The rows hold 9 crystals of space group R-3m that contain tin. Their band gaps are calculated values, obtained with HSE06 in the unnamed plane-wave code. Before these calculations, each structure was relaxed with r2SCAN. The mean atomic mass is not a calculated result. It follows from the formula.

```
crystal,band gap (eV),mean atomic mass (u)
AgSnBi,0.000,145
SnPbSe2,0.210,121
GeSn4Te5,0.243,119
GeSnTe2,0.494,112
HgSn3Se4,0.000,109
SiSn,0.000,73
Sn2SeS3,1.576,69
Ge3Sn3N8,2.122,49
Ge5SnN8,2.689,42
```

Band gap and mean atomic mass run in opposite directions, as a rule. A larger band gap mostly comes with a lower mean atomic mass. Compare GeSn4Te5 with SiSn. The band gap is 0.243 eV for GeSn4Te5 and 0.000 eV for SiSn. The mean atomic mass is 119 u and 73 u. So GeSn4Te5 has the larger band gap and yet the higher mean atomic mass. Split the table. The 4 crystals that contain germanium average 1.387 eV in band gap, the remaining ones 0.357 eV.